## Computed formation energy and mean nearest-neighbour distance for crystals of space group C2/c that contain oxygen

The table that follows gathers 8 crystals of space group C2/c that contain oxygen together with their formation energy and mean nearest-neighbour distance. The values are not measured but calculated, with MACE-MPA-0 as implemented in MACE 0.3.16.

| crystal | formation energy (eV/atom) | mean nearest-neighbour distance (Å) |
|---|---|---|
| BaCaPdO3 | -2.0667 | 2.192 |
| K2SiO3 | -2.2292 | 1.987 |
| YTaO4 | -3.4281 | 1.980 |
| LuTaO4 | -3.4606 | 1.968 |
| Zn3Sb2O8 | -1.4217 | 1.917 |
| NaGaGe2O6 | -1.9209 | 1.844 |
| MgGeO3 | -2.3073 | 1.820 |
| Si2GeO6 | -2.4998 | 1.656 |

The formation energy gives little indication of the mean nearest-neighbour distance here. The two do not appear to be related in any clear way. The largest mean nearest-neighbour distance in the table belongs to BaCaPdO3 and the smallest to Si2GeO6.